# Gallium vacancies: calculated maximum shift of a host atom and outward shift of the neighbours

The following table reports calculated values of the maximum shift of a host atom and outward shift of the neighbours for 11 gallium vacancies, obtained at the PBE+D3(BJ) level in the unnamed plane-wave code.

| crystal | crystal structure | defect | max. shift of a host atom (Å) | mean outward shift of neighbours (Å) |
|---|---|---|---|---|
| VGaTe4 | P2/m | Ga vacancy, cell of 23 atoms | 0.256 | -0.13 |
| Ga8Se5S3 | P3m1 | Ga vacancy (site 1 of 8), cell of 47 atoms | 0.621 | 0.01 |
| Ga3InSe4 | P3m1 | Ga vacancy (site 1 of 3), cell of 31 atoms | 0.809 | -0.45 |
| Ga3InS4 | P3m1 | Ga vacancy (site 1 of 3), cell of 31 atoms | 0.810 | 0.02 |
| Ga2TeSe | P6_3mc | Ga vacancy (next to 1 Ga and 3 Se), cell of 71 atoms | 1.004 | -0.42 |
| GaIn3Te2Se2 | P3m1 | Ga vacancy, cell of 31 atoms | 1.040 | -0.56 |
| GaIn3Se3S | P3m1 | Ga vacancy, cell of 31 atoms | 1.072 | -0.53 |
| GaIn3Se4 | P3m1 | Ga vacancy, cell of 31 atoms | 1.165 | -0.52 |
| GaS | P6_3mc | Ga vacancy (site 2 of 4), cell of 47 atoms | 1.206 | -0.61 |
| GaSe | R3m | Ga vacancy (site 1 of 2), +2% biaxial strain in the (0001) plane, cell of 63 atoms | 1.207 | -0.57 |
| Ga3InTeSe3 | P3m1 | Ga vacancy (next to 1 Ga and 3 Se), −0.75% biaxial strain in the (0001) plane, cell of 31 atoms | 2.292 | -0.64 |

On the whole, the maximum shift of a host atom and the outward shift of the neighbours move in opposite directions: where the maximum shift of a host atom is larger, the outward shift of the neighbours is usually smaller. A counterexample is provided by the Ga vacancy in Ga3InS4, whose maximum shift of a host atom is larger than that of the Ga vacancy in VGaTe4 (0.810 Å against 0.256 Å) while its outward shift of the neighbours is larger (0.02 Å against -0.13 Å).